**Defect formation energy, maximum shift of a host atom and outward shift of the neighbours across point defects in crystals that contain arsenic**

We calculated the defect formation energy, maximum shift of a host atom and outward shift of the neighbours for 14 point defects in crystals that contain arsenic, using PBE in GPAW, and collected the results in the table that follows.

| crystal | crystal structure | defect | defect formation energy (eV) | max. shift of a host atom (Å) | mean outward shift of neighbours (Å) |
|---|---|---|---|---|---|
| Al5AsP4 | I-4 | As vacancy, cell of 39 atoms | 4.223 | 0.25 | -0.236 |
| Al4AsP3 | R3m | P vacancy (site 1 of 3), cell of 31 atoms | 4.025 | 0.47 | -0.146 |
| Al3Ga3SbAs5 | P3m1 | As vacancy (site 2 of 5), cell of 35 atoms | 3.856 | 0.47 | -0.196 |
| AlGa4As5 | Cm | Ga vacancy (site 4 of 4), cell of 29 atoms | 3.404 | 0.26 | -0.219 |
| Ga3AlAs4 | Pm | As vacancy (site 2 of 4), cell of 31 atoms | 3.237 | 0.55 | -0.196 |
| Ba3AlAs3 | Cmce | As vacancy (next to 1 Al), cell of 27 atoms | 2.971 | 0.16 | -0.022 |
| Al3B3AsP5 | Pmm2 | P vacancy (site 2 of 3), cell of 23 atoms | 2.936 | 0.45 | 0.447 |
| AlGa5As6 | Cm | Al-on-As antisite (site 2 of 4), cell of 36 atoms | 2.722 | 0.11 | 0.037 |
| CaIn2As2 | P6_3/mmc | In-on-Ca antisite, cell of 30 atoms | 2.683 | 0.04 | -0.035 |
| Al2In4Sb3As3 | Cm | As vacancy (site 2 of 3), cell of 23 atoms | 2.406 | 0.71 | 0.108 |
| Al4As3P | Pmm2 | As-on-Al antisite (next to 4 As), cell of 32 atoms | 2.253 | 0.14 | 0.139 |
| AlInAs2 | P-4m2 | As-on-Al antisite, +2% biaxial strain in the (001) plane, cell of 32 atoms | 1.956 | 0.13 | 0.130 |
| Al8As5P3 | Cm | As-on-P antisite (site 2 of 3), cell of 32 atoms | 0.274 | 0.07 | 0.058 |
| AlGaInAs3 | Cm | Al-on-Ga antisite (site 2 of 2), cell of 24 atoms | -0.295 | 0.02 | -0.014 |

Of all the crystals here, the defect formation energy is highest for the As vacancy in Al5AsP4 (4.223 eV) and lowest for the Al-on-Ga antisite in AlGaInAs3 (-0.295 eV). On the whole, the larger the outward shift of the neighbours, the lower the defect formation energy, as a rule rather than without fail. Compare the P vacancy in Al3B3AsP5 with the Al-on-Ga antisite in AlGaInAs3. The outward shift of the neighbours is larger for the P vacancy in Al3B3AsP5 (0.447 Å against -0.014 Å), but the defect formation energy of the P vacancy in Al3B3AsP5 is higher (2.936 eV against -0.295 eV). Of the crystals here, 4 contain indium. Their mean defect formation energy is 1.688 eV, against 2.990 eV for the others.

Here the defects carry no charge, and their energies assume atoms are exchanged with the pure elements.